Listed below are the Fermi velocity and density of states near the Fermi level of 9 crystals of space group R3m. The values were calculated with the unnamed code at the r2SCAN+SOC level. All calculations were carried out on structures previously relaxed with r2SCAN. Unlike the other quantities, the mean atomic mass is fixed by the chemical formula and requires no calculation.

| crystal | mean Fermi velocity (×10⁵ m/s) | DOS within 0.2 eV of the Fermi level (states/eV per atom) | mean atomic mass (u) |
|---|---|---|---|
| InAgSn | 10.511 | 0.43 | 113.8 |
| TiVC | 2.842 | 0.83 | 36.9 |
| HfNbC | 4.038 | 0.62 | 94.5 |
| TiMoCN | 5.425 | 0.37 | 42.5 |
| NbAlC | 5.903 | 0.19 | 44.0 |
| AgAuSn | 9.181 | 0.31 | 141.2 |
| TiMoC | 2.608 | 0.68 | 51.9 |
| CuAgSn | 9.711 | 0.32 | 96.7 |
| TiNbC | 3.455 | 0.70 | 50.9 |

With 10.511 ×10⁵ m/s, the Fermi velocity of InAgSn is the highest in the set. The lowest Fermi velocity, 2.608 ×10⁵ m/s, is calculated for TiMoC. In most cases, the Fermi velocity is lower where the density of states near the Fermi level is higher.

An exception is provided by InAgSn and NbAlC: InAgSn has the higher density of states near the Fermi level (0.43 states/eV per atom against 0.19 states/eV per atom), yet its Fermi velocity is higher (10.511 ×10⁵ m/s against 5.903 ×10⁵ m/s). The 6 crystals that contain carbon show a mean Fermi velocity of 4.045 ×10⁵ m/s, compared with 9.801 ×10⁵ m/s for the remaining ones.